Each row gives density, band gap, formation energy and lattice parameter a for one of 8 crystals of space group P-4m2. The values come from WC calculations in GPAW.

```
crystal,density (g/cm³),band gap (eV),formation energy (eV/atom),a (Å)
HfSnO4,8.91,1.865,-2.56,3.5637
LiInSe2,4.51,1.160,-0.83,4.1319
KInSe2,3.79,0.809,-0.77,4.1894
Al3GaSb2As2,4.38,0.767,-0.27,4.1894
SiGe3,4.60,0.191,0.02,3.9741
InAgSe2,5.80,0.000,-0.36,4.2060
Ge3Sn,5.43,0.000,0.04,4.1707
Ge3Pb,6.53,0.000,0.18,4.2218
```

No clear link between the band gap and the density is seen here. The highest density is found for HfSnO4, with 8.91 g/cm³. The lowest is found for KInSe2, with 3.79 g/cm³.